The table lists the mean nearest-neighbour distance, band gap, ionisation energy and surface energy of 12 films that contain indium. All values were calculated with PBEsol in the unnamed plane-wave code.

\begin{tabular}{lrrrrrr}
\hline
crystal & crystal structure & film & mean nearest-neighbour distance (Å) & band gap (eV) & ionisation energy (eV) & surface energy (J/m²) \\
\hline
GaIn3As4(010) & Cm & 8.5 Å & 2.53 & 0.9 & 4.939 & 0.537 \\
Ga4InAs5(11-20) & R3m & 8.1 Å & 2.45 & 1.0 & 4.965 & 0.608 \\
AlGa4InAs2P4(010) & Cm & 11.9 Å & 2.38 & 0.8 & 5.218 & 0.830 \\
ScIn2Cu3O6(010) & C2/m & 9.8 Å & 1.88 & 0.7 & 4.455 & 0.949 \\
Al3InAs4(010) & Cm & 10.2 Å & 2.46 & 1.3 & 5.317 & 0.643 \\
In2AsN(11-20) & P3m1 & 3.9 Å & 2.18 & 1.4 & 5.168 & 0.317 \\
InF3(11-20) & R-3c & 10.8 Å & 2.04 & 3.0 & 9.617 & 0.703 \\
GaInBiAs(11-20) & R3m & 13.2 Å & 2.56 & 0.3 & 4.387 & 0.452 \\
AlGaIn3Sb5(11-20) & R3m & 4.5 Å & 2.70 & 1.1 & 4.892 & 0.401 \\
Al3In2Sb5(11-20) & R3m & 4.5 Å & 2.66 & 1.3 & 5.030 & 0.452 \\
AlGaInP3(11-20) & P3m1 & 7.9 Å & 2.37 & 1.3 & 5.470 & 0.784 \\
Ga2In3As3P2(11-20) & R3m & 6.2 Å & 2.47 & 0.4 & 5.088 & 0.637 \\
\hline
\end{tabular}

The table shows a tendency. A larger band gap usually comes with a higher ionisation energy. An exception appears with AlGaIn3Sb5(11-20) and Ga2In3As3P2(11-20). With 1.1 eV, AlGaIn3Sb5(11-20) has the larger band gap, while Ga2In3As3P2(11-20) has 0.4 eV. The ionisation energy of AlGaIn3Sb5(11-20), 4.892 eV, is lower than the 5.088 eV of Ga2In3As3P2(11-20). A further exception involves Al3In2Sb5(11-20) and AlGa4InAs2P4(010). The band gap is 1.3 eV for Al3In2Sb5(11-20) and 0.8 eV for AlGa4InAs2P4(010). So Al3In2Sb5(11-20) has the larger band gap. Its ionisation energy of 5.030 eV is nevertheless lower than the 5.218 eV of AlGa4InAs2P4(010). The mean band gap is 0.8 eV for the 7 crystals that contain gallium. For the rest it is 1.5 eV. The largest band gap in the table belongs to InF3(11-20), with 3.0 eV. The smallest belongs to GaInBiAs(11-20), with 0.3 eV.